### Crystals of space group I4_1/amd: minimum direct gaps

The table below lists the minimum direct gaps of 7 crystals of space group I4_1/amd, calculated with PBEsol in FLEUR MaX-R8.1. Prior to these calculations, the structures had been relaxed with PBE. Unlike the other columns, the mean atomic mass is derived from the formula alone and not from the calculations.

```
crystal	mean atomic mass (u)	minimum direct gap (eV)
CaZnF4	30.24	4.35
MgZnO2	30.42	2.77
GeO2	34.88	2.47
TiO2	26.62	2.38
GaAlN2	31.18	1.96
InAlN2	42.45	1.89
YAlN2	35.98	1.05
```

Ordering the crystals by mean atomic mass shows that the minimum direct gap mostly runs the other way. Those with a higher mean atomic mass usually have a smaller minimum direct gap. A counterexample is provided by MgZnO2 and TiO2. The former has the higher mean atomic mass, 30.42 u as opposed to 26.62 u, but the larger minimum direct gap, 2.77 eV as opposed to 2.38 eV. Of all crystals listed, CaZnF4 shows the largest minimum direct gap (4.35 eV). At the other end of the range stands YAlN2, with 1.05 eV. A similar mean atomic mass does not imply a similar minimum direct gap. For CaZnF4 and MgZnO2, the mean atomic mass is 30.24 u and 30.42 u, respectively, while the minimum direct gap is 4.35 eV and 2.77 eV. A comparison of group means shows that the 3 crystals that contain aluminium average 1.63 eV in minimum direct gap, and the others 2.99 eV.